## Computed mean nearest-neighbour distance, work function, surface energy and density of states near the Fermi level of selected films that contain germanium

This table holds calculated mean nearest-neighbour distance, work function, surface energy and density of states near the Fermi level for 13 films that contain germanium. The calculations were done in the unnamed plane-wave code at the PBE level.

| crystal | crystal structure | film | mean nearest-neighbour distance (Å) | work function (eV) | surface energy (J/m²) | DOS within 0.2 eV of the Fermi level (states/eV per atom) |
|---|---|---|---|---|---|---|
| Mo2SiGe(100) | P2_1 | 4.9 Å | 2.4656 | 4.192 | 1.802 | 0.7 |
| CoNiSi3Ge(11-20) | R3m | 3.9 Å | 2.3112 | 4.589 | 1.267 | 0.5 |
| Ta3SiGe5(001) | C2 | 13.5 Å | 2.5939 | 4.460 | 1.678 | 0.5 |
| MoSiGe(100) | I4mm | 11.5 Å | 2.6067 | 4.696 | 2.235 | 0.6 |
| Si2GeC(100) | Pmn2_1 | 5.0 Å | 2.0024 | 4.978 | 0.913 | 0.3 |
| La3ScGe3(11-20) | P-6m2 | 7.0 Å | 2.8626 | 3.440 | 0.991 | 0.8 |
| NiGe(100) | Pnma | 13.5 Å | 2.3659 | 4.587 | 1.714 | 0.5 |
| Ti3CoPd2Ge3(010) | Amm2 | 5.7 Å | 2.5372 | 3.931 | 1.879 | 1.0 |
| MnFeGe2(001) | P2_1 | 4.7 Å | 2.3972 | 4.482 | 1.082 | 0.6 |
| MnFeGe4(100) | I422 | 11.9 Å | 2.4458 | 4.472 | 1.344 | 0.6 |
| NiPd2IrGe2(010) | P2_1/m | 5.7 Å | 2.4369 | 4.809 | 1.451 | 0.6 |
| TiNiGe2(110) | Pmn2_1 | 9.8 Å | 2.4460 | 4.452 | 0.683 | 0.7 |
| CoNiGe2(010) | Pmn2_1 | 21.3 Å | 2.3514 | 4.640 | 2.087 | 0.6 |

The largest work function in the table belongs to Si2GeC(100), at 4.978 eV. The smallest belongs to La3ScGe3(11-20), at 3.440 eV. If one sorts the crystals by density of states near the Fermi level, the work function mostly moves the other way: a higher density of states near the Fermi level tends to come with a smaller work function. One exception is MoSiGe(100). Its density of states near the Fermi level is higher than that of Ta3SiGe5(001) (0.6 states/eV per atom against 0.5 states/eV per atom), and still its work function, at 4.696 eV, is larger than that of Ta3SiGe5(001), at 4.460 eV.